### Tabulated density and mean nearest-neighbour distance for crystals that contain aluminium

Collected below are the density and mean nearest-neighbour distance of 10 crystals that contain aluminium, obtained from r2SCAN calculations carried out with GPAW 26.7.0.

| crystal | structure | density (g/cm³) | mean nearest-neighbour distance (Å) |
|---|---|---|---|
| AlSb | R-3m | 5.5 | 3.0916 |
| AlTe | rock salt | 5.2 | 2.9187 |
| CaAl2 | P6/mmm | 2.3 | 2.8503 |
| HfAl | Cmcm | 9.1 | 2.7444 |
| Y6AlGaC2 | Fm-3m | 4.7 | 2.6350 |
| Nb3Al2Mo3 | Pmm2 | 7.9 | 2.5875 |
| Al4AsP3 | Pm-3m | 3.4 | 2.5543 |
| AlCu2Pt | R3m | 11.0 | 2.5019 |
| AlBSb2 | P3m1 | 5.0 | 2.4067 |
| Al2In3AsP2N2 | Pm | 4.8 | 2.1945 |

Across these crystals, mean nearest-neighbour distance and density appear to vary independently of one another. Within this set, AlSb shows the largest mean nearest-neighbour distance and Al2In3AsP2N2 the smallest.